For 12 point defects in crystals that contain sulfur, defect formation energy, maximum shift of a host atom and outward shift of the neighbours were computed at the PET-OMAD-S level using UPET and are summarized in the table.

```
crystal,crystal structure,defect,defect formation energy (eV),max. shift of a host atom (Å),mean outward shift of neighbours (Å)
Sn4Se3S5,R3m,"Se-on-S antisite (site 1 of 3), cell of 24 atoms",0.152,0.02,0.011
Hf9W4S,P6_3/mmc,"Hf-on-W antisite (next to 6 Hf and 6 W), cell of 28 atoms",0.996,0.04,0.039
Sn3SeS2,P-3m1,"Sn-on-S antisite, cell of 24 atoms",1.690,0.12,0.048
Pb6SeS5,P-3m1,"Se-on-S antisite (site 2 of 3), cell of 36 atoms",0.070,0.07,0.064
TaNbS2F4,P4/mmm,"Nb-on-Ta antisite, cell of 32 atoms",-0.074,0.03,0.030
SnPbTeS,R3m,"Te-on-Sn antisite, cell of 28 atoms",1.547,0.42,0.024
Pb3Se2S,Immm,"Se-on-Pb antisite (site 2 of 2), cell of 30 atoms",1.964,0.41,-0.120
Pb2SeS,R-3m,"Se-on-S antisite, cell of 28 atoms",0.057,0.06,0.061
Sn2Pb3S5,C2/m,"Pb-on-S antisite (site 1 of 3), cell of 30 atoms",2.371,0.13,0.103
NaS,P6_3/mmc,"Na vacancy (site 2 of 2), cell of 31 atoms",0.376,0.16,0.028
SnPb2SeS2,P3m1,"Pb vacancy (next to 3 S and 3 Se), cell of 23 atoms",1.241,0.26,0.174
Sn2Pb2SeS3,Cm,"Pb vacancy (next to 5 S and 1 Se), cell of 31 atoms",1.012,0.16,0.114
```

Within this table, outward shift of the neighbours does not follow maximum shift of a host atom in any evident way. Defects are treated in the neutral charge state. Formation energies are given relative to the pure elements as reservoirs.